**Mean nearest-neighbour distance and elastic constant C33 for a set of crystals that contain platinum**

Below are mean nearest-neighbour distance and elastic constant C33 for 8 crystals that contain platinum, as obtained from calculations with MACE-MPA-0 in MACE 0.3.16.

```
crystal     structure  mean nearest-neighbour distance (Å)  C33 (GPa)
FeNi2Pt          P4mm                                 2.55      274.2
PdPt3            R-3m                                 2.80      318.7
FeCo2Ni4Pt      P-4m2                                 2.51      296.6
AlCuPt6        P4/mmm                                 2.75      286.2
GdPtSn2        P4/mmm                                 3.17      107.2
PtRu5           P-6m2                                 2.65      558.5
Ti2NiPtGe2        R3m                                 2.48      241.1
Au2PtSnO4       P-3m1                                 2.11      176.0
```

Of all entries, PtRu5 shows the highest elastic constant C33 (558.5 GPa) and GdPtSn2 the lowest (107.2 GPa). In this table, elastic constant C33 and mean nearest-neighbour distance appear unrelated.